Calculated minimum direct gaps of crystals that contain aluminium

Calculations with HSEsol in VASP 6.6.1 provided the minimum direct gaps of the 9 crystals that contain aluminium in the table. All crystal structures were relaxed beforehand with PBEsol. Values of the mean atomic mass were obtained from the formula, not from the calculations.

| crystal | minimum direct gap (eV) | mean atomic mass (u) |
|---|---|---|
| La2ScAlO6 (R-3) | 6.154 | 45 |
| Sr2TaAlO6 (C2/m) | 5.111 | 48 |
| YAl2GaN4 (P-42m) | 3.821 | 34 |
| AlAs (zinc blende) | 2.797 | 51 |
| Al3In2As2P3 (R3m) | 2.254 | 55 |
| AlGa3InAs5 (Imm2) | 1.223 | 73 |
| Al2In5As6P (Imm2) | 1.012 | 79 |
| Al3Sb2P (P3m1) | 0.628 | 59 |
| Al2GaSbAs2 (P3m1) | 0.579 | 66 |

A higher mean atomic mass is mostly accompanied by a smaller minimum direct gap in this table. An exception is AlGa3InAs5: its mean atomic mass is higher than that of Al3Sb2P (73 u against 59 u), yet its minimum direct gap is larger (1.223 eV against 0.628 eV).

The calculations give no information on the synthesizability of all of these crystals. Several exist only as computed structures.